This table contains densities of 9 crystals of space group I-42m that contain nitrogen. The values come from PBE calculations run in VASP 6.6.1. The column for mean atomic mass is computed from the formula alone.

| crystal | mean atomic mass (u) | density (g/cm³) |
|---|---|---|
| YAl3N4 | 28.23 | 3.8 |
| Ga4As3N | 64.71 | 5.4 |
| B4AsN3 | 20.02 | 4.3 |
| B4As3N | 35.25 | 5.1 |
| ZrNb2N4 | 47.58 | 5.0 |
| Ga4SbN3 | 55.33 | 6.0 |
| Ga4P3N | 48.23 | 4.4 |
| Ga3AlN4 | 36.52 | 5.3 |
| Al3InN4 | 31.47 | 4.4 |

Of all entries, Ga4SbN3 shows the highest density (6.0 g/cm³) and YAl3N4 the lowest (3.8 g/cm³). The data show a tendency for mean atomic mass to increase with density: entries with a higher density mostly have a higher mean atomic mass. B4As3N and Ga4P3N do not follow this tendency. B4As3N has the higher density (5.1 g/cm³ against 4.4 g/cm³), but its mean atomic mass is lower (35.25 u against 48.23 u). Density is mean atomic mass over volume per atom. For Ga4P3N the volume per atom is 18.2 Å³, for B4As3N it is 11.6 Å³. That gap is large enough that Ga4P3N is less dense despite its heavier atoms.